Calculations with WC in SIESTA gave the effective electron mass and density of 6 crystals of two elements shown in the table.

```
crystal     structure  electron mass (mₑ)  density (g/cm³)
LiCl        rock salt                0.43              2.1
TiO2           P3_121                1.15              2.3
Na2Te    antifluorite                0.22              3.0
SrH2             Pnma                0.57              3.5
ZrSe2          Pca2_1                1.27              6.1
Ta2O5              Cm                2.51              8.3
```

The largest value of density belongs to Ta2O5 (8.3 g/cm³), the smallest to LiCl (2.1 g/cm³). The data show a general tendency for effective electron mass to increase as density increases. One exception: density is 3.0 g/cm³ for Na2Te and 2.1 g/cm³ for LiCl, while effective electron mass is 0.22 mₑ for Na2Te and 0.43 mₑ for LiCl, so the effective electron mass of Na2Te is smaller despite its higher density.